## Comparing point defects in crystals that contain cadmium by outward shift of the neighbours and maximum shift of a host atom

For each of 7 point defects in crystals that contain cadmium, the table gives the outward shift of the neighbours and maximum shift of a host atom, computed with SevenNet-l3i5 using the SevenNet 0.13.0 code.

<table>
<tr><th>crystal</th><th>crystal structure</th><th>defect</th><th>mean outward shift of neighbours (Å)</th><th>max. shift of a host atom (Å)</th></tr>
<tr><td>CdPbTe2</td><td>–</td><td>Te-on-Cd antisite, sheet, cell of 36 atoms</td><td>0.231</td><td>0.633</td></tr>
<tr><td>Cd2TeSe</td><td>C222</td><td>Te-on-Se antisite (site 2 of 2), cell of 24 atoms</td><td>0.123</td><td>0.133</td></tr>
<tr><td>CdHgTeSe</td><td>Pmm2</td><td>Te-on-Hg antisite, cell of 32 atoms</td><td>0.022</td><td>0.326</td></tr>
<tr><td>MgZn4Cd3O8</td><td>P3m1</td><td>Mg-on-Zn antisite (site 2 of 2), cell of 32 atoms</td><td>-0.010</td><td>0.015</td></tr>
<tr><td>Li2CdGe2Sn</td><td>R3m</td><td>Cd vacancy, cell of 23 atoms</td><td>-0.016</td><td>0.195</td></tr>
<tr><td>Zn5CdS6</td><td>P3m1</td><td>S vacancy (site 4 of 6), cell of 35 atoms</td><td>-0.027</td><td>0.911</td></tr>
<tr><td>MgCd4O5</td><td>Immm</td><td>Mg-on-Cd antisite (site 2 of 2), cell of 30 atoms</td><td>-0.150</td><td>0.162</td></tr>
</table>

For maximum shift of a host atom, the S vacancy in Zn5CdS6 sits at the upper end of the table with 0.911 Å and the Mg-on-Zn antisite in MgZn4Cd3O8 at the lower end with 0.015 Å. The maximum shift of a host atom and the outward shift of the neighbours show no clear relation to each other here.